Comparing electron affinity and band gap across films with (11-20) faces

We calculated electron affinity and band gap for 9 films with (11-20) faces. The method was r2SCAN and the program was VASP. The results are collected in the table below. These results rest on structures relaxed with PBEsol, which is another method than the one used here.

```
crystal            crystal structure             film  electron affinity (eV)  band gap (eV)
K4ZnAs2(11-20)                  R-3m            8.5 Å                     2.3          0.596
CaCuP(11-20)                P6_3/mmc            4.0 Å                     2.7          1.121
GeSn(11-20)                     R-3m  4.3 Å, H-capped                     3.3          1.760
AlInSbN(11-20)                  P3m1            3.9 Å                     3.5          1.874
Mg3P2(11-20)                   P-3m1            6.2 Å                     3.7          1.117
MgGaInO4(11-20)                  R3m            5.0 Å                     3.9          2.087
CdS(11-20)                  wurtzite            8.3 Å                     4.0          2.342
AlGa4As3P2(11-20)                R3m            7.9 Å                     4.1          1.347
ZnSnN2(11-20)                   P3m1            6.8 Å                     5.1          0.271
```

Of all the crystals here, CdS(11-20) has the largest band gap, with 2.342 eV. The smallest band gap is found for ZnSnN2(11-20), with 0.271 eV. We find no clear trend connecting electron affinity and band gap for these crystals.